Below we give the formation energy, volume per atom and density for 10 crystals that contain nitrogen, as calculated with PBEsol in Quantum ESPRESSO. We obtain the mean atomic mass from the chemical formula, not from the calculations. The results do not establish that every crystal here can be made, and some are known only from calculations.

```
crystal,mean atomic mass (u),formation energy (eV/atom),volume per atom (Å³),density (g/cm³)
CdNi3N (Pm-3m),60.5,-0.1503,11.0,9.153
ZrAsN2Cl (I-4m2),45.9,-0.3840,16.3,4.676
NbMoCN (Pm),53.7,-0.6188,10.4,8.553
ScGa2InN4 (P-42m),44.4,-0.6832,13.0,5.673
Ti2V2CN (C2/m),37.3,-0.9512,11.4,5.408
Sc2AlInN4 (Pmmm),36.0,-1.2458,10.9,5.503
Ti2SiN (R3m),34.5,-1.3658,12.0,4.759
LaSc3N4 (P-43m),41.2,-1.5584,15.8,4.346
TiNbN2 (C2/m),42.2,-1.5953,9.9,7.072
YSc2N3 (P-3m1),36.8,-1.9829,12.2,5.021
```

The table spans volume per atom values between 9.9 Å³, for TiNbN2, and 16.3 Å³, for ZrAsN2Cl. The density and the volume per atom run in opposite directions: where the density is higher, the volume per atom is usually smaller. Compared with TiNbN2, CdNi3N has a higher density (9.153 g/cm³ against 7.072 g/cm³), yet a larger volume per atom (11.0 Å³ against 9.9 Å³), contrary to the trend. The higher density of CdNi3N compared with TiNbN2, despite its larger volume per atom, follows from its heavier atoms: the mean atomic mass is 60.5 u for CdNi3N and 42.2 u for TiNbN2. Density is mean atomic mass over volume per atom. ZrAsN2Cl and Ti2SiN have nearly the same density (4.676 g/cm³ and 4.759 g/cm³) but clearly different volume per atom (16.3 Å³ and 12.0 Å³).